**Density and mean nearest-neighbour distance of crystals that contain tellurium**

The density and mean nearest-neighbour distance given here for 18 crystals that contain tellurium are results of PBEsol+D3 calculations run in GPAW.

| crystal | structure | density (g/cm³) | mean nearest-neighbour distance (Å) |
|---|---|---|---|
| Bi2Te3 | R-3m | 8.20 | 3.08 |
| BiSbTe2Se | R3m | 7.46 | 2.97 |
| InTe | C2/m | 6.86 | 2.83 |
| BiAsTeSe2 | R3m | 7.38 | 2.79 |
| GaInTe2 | R3m | 5.90 | 2.66 |
| ZnCdTe2 | P3m1 | 6.02 | 2.65 |
| GaTlTeSe | R3m | 6.96 | 2.64 |
| Hg4Te2SeS | P-42m | 8.16 | 2.62 |
| ZnTe | zinc blende | 5.93 | 2.60 |
| ZnTe | P6_3mc | 5.93 | 2.60 |
| Hg2TeS | P3m1 | 8.06 | 2.59 |
| Mg4Te2SeS | P-42m | 3.47 | 2.55 |
| Ga2TeSe | P3m1 | 5.47 | 2.49 |
| Ga2TeSe | P-3m1 | 5.45 | 2.49 |
| BeTe | zinc blende | 5.23 | 2.42 |
| Zn4Te2SeS | P-42m | 5.56 | 2.42 |
| Zn2TeS | P3m1 | 5.30 | 2.38 |
| TeO3 | R-3c | 6.44 | 1.92 |

Of all entries, Bi2Te3 has the highest density (8.20 g/cm³) and Mg4Te2SeS the lowest density (3.47 g/cm³). The mean nearest-neighbour distance and the density tend to rise together across the table. An exception appears when GaInTe2 is compared with Hg2TeS. With a mean nearest-neighbour distance of 2.66 Å against 2.59 Å, GaInTe2 has the larger mean nearest-neighbour distance, while its density (5.90 g/cm³) is lower than that of Hg2TeS (8.06 g/cm³). Averaged over the 3 crystals that contain bismuth, the density is 7.68 g/cm³. The remaining crystals average 6.05 g/cm³.